Density and volume per atom for a set of crystals of three elements

The density and volume per atom given here for 7 crystals of three elements are calculated values, obtained with r2SCAN+rVV10 in the unnamed plane-wave code. The mean atomic mass follows from the composition and is therefore not a calculated result.

\begin{tabular}{lrrrr}
\hline
crystal & structure & density (g/cm³) & mean atomic mass (u) & volume per atom (Å³) \\
\hline
Al2NiAg & Heusler & 6.7 & 55.1 & 13.723 \\
MgVO3 & Cmcm & 3.0 & 24.6 & 13.775 \\
NaLi3F4 & Pm-3m & 2.7 & 15.0 & 9.173 \\
GaInSe2 & P6\_3mc & 5.3 & 85.6 & 26.971 \\
CoNi3Si4 & Pm & 6.2 & 43.4 & 11.719 \\
ZrTi3O8 & Cmmm & 4.6 & 30.2 & 10.932 \\
Ta2Al3Ir & P6\_3/mmc & 11.6 & 105.8 & 15.154 \\
\hline
\end{tabular}

The largest volume per atom in the table is found for GaInSe2 (26.971 Å³), the smallest for NaLi3F4 (9.173 Å³). In most cases, the volume per atom is larger where the mean atomic mass is higher. An exception is formed by CoNi3Si4 and MgVO3: CoNi3Si4 has the higher mean atomic mass (43.4 u against 24.6 u), yet its volume per atom is smaller (11.719 Å³ against 13.775 Å³).